Crystals with the rock-salt structure that contain nitrogen compared by volume per atom and density

We calculate the volume per atom and density of 6 crystals with the rock-salt structure that contain nitrogen. We use HSE06 and run the calculations in VASP 6.6.1. The table below shows the results. No calculation gives the mean atomic mass. We take it from the formula.

```
crystal,volume per atom (Å³),mean atomic mass (u),density (g/cm³)
TaN,10.5,97.5,15.4
ZrN,11.9,52.6,7.4
YN,14.5,51.5,5.9
TiN,9.3,30.9,5.5
AlN,8.2,20.5,4.2
BN,5.2,12.4,3.9
```

BN shows the lowest density, 3.9 g/cm³. TaN shows the highest, 15.4 g/cm³. Sort the crystals by mean atomic mass. They then stand in exactly the same order as when sorted by density.